### Volume per atom and density across crystals that contain indium

I ran 14 crystals that contain indium through UPET at the PET-OMAD-S level. The table gives their volume per atom and density. I didn't calculate the mean atomic mass. It's taken from the formula of each crystal.

```
crystal,structure,mean atomic mass (u),volume per atom (Å³),density (g/cm³)
Ga3InAsN3,P3m1,55.1,14.9,6.2
InBSbAs,R3m,80.6,22.8,5.9
GaInSe2,I4/mcm,85.6,24.6,5.8
LiInO,P4/mmm,45.9,13.2,5.8
GaIn5Sb6,Pm,114.5,33.6,5.7
In8As4P3N,R3m,82.8,25.4,5.4
In2CuAgS4,I-4,66.2,22.3,4.9
Al2InAsN2,I-4m2,45.3,15.6,4.8
AlGa2In3As3P3,P31m,69.0,24.1,4.8
Ga2In3P5,I-4m2,63.9,23.2,4.6
InP,P4_2/mnm,72.9,26.8,4.5
AlGaIn6P8,Pm,64.6,24.1,4.5
Al3InAs3N,Pmm2,54.3,20.5,4.4
Mg2AlIn3S8,R-3m,48.3,21.3,3.8
```

For volume per atom, GaIn5Sb6 is at the top with 33.6 Å³. LiInO is at the bottom with 13.2 Å³. Crystals with a larger volume per atom mostly have a higher mean atomic mass as well. It's a tendency, not a rule. InBSbAs and AlGaIn6P8 are a counterexample. With 24.1 Å³ against 22.8 Å³, AlGaIn6P8 has the larger volume per atom. But its mean atomic mass is lower: 64.6 u, against 80.6 u for InBSbAs.